Phosphorus-doped crystals: calculated substitution energy and change in volume per atom

For 11 phosphorus-doped crystals, the substitution energy and change in volume per atom were determined by calculation. The method was SevenNet-l3i5 and the code was SevenNet 0.13.0.

```
crystal     crystal structure                     defect  substitution energy (eV)  change in volume (%)
Si5Ge3                    R3m  P-doped, cell of 32 atoms                      0.30                   0.1
SrCu2S2                I4/mmm  P-doped, cell of 25 atoms                      0.62                   0.7
ZnGeO3                   Pnma  P-doped, cell of 40 atoms                      4.61                   3.7
Pb2SeS                   R-3m  P-doped, cell of 28 atoms                      1.29                  -0.9
Tl3SbS3                   R3m  P-doped, cell of 28 atoms                      1.27                  -1.0
Sn4TeSe2S5                 Cm  P-doped, cell of 24 atoms                      1.20                  -1.1
LiGaS2                  P-3m1  P-doped, cell of 36 atoms                      1.70                   0.4
MgTa2O6                Pmn2_1  P-doped, cell of 36 atoms                      6.50                   2.1
Hf4InN3              P6_3/mmc  P-doped, cell of 48 atoms                      1.44                   1.4
MgTi2O5                  Cmcm  P-doped, cell of 48 atoms                      6.58                   2.2
IrO2                 P4_2/mnm  P-doped, cell of 24 atoms                      2.49                   3.5
```

In broad terms, the change in volume per atom tends to be larger where the substitution energy is higher. P-doped Pb2SeS and P-doped SrCu2S2 run counter to this tendency. The substitution energy of P-doped Pb2SeS (1.29 eV) exceeds that of P-doped SrCu2S2 (0.62 eV), whereas the change in volume per atom of P-doped Pb2SeS (-0.9 %) is smaller than that of P-doped SrCu2S2 (0.7 %). Values of the substitution energy range from 0.30 eV for P-doped Si5Ge3 to 6.58 eV for P-doped MgTi2O5.

Energies are quoted for neutral defects, with the pure elements serving as the reference for exchanged atoms.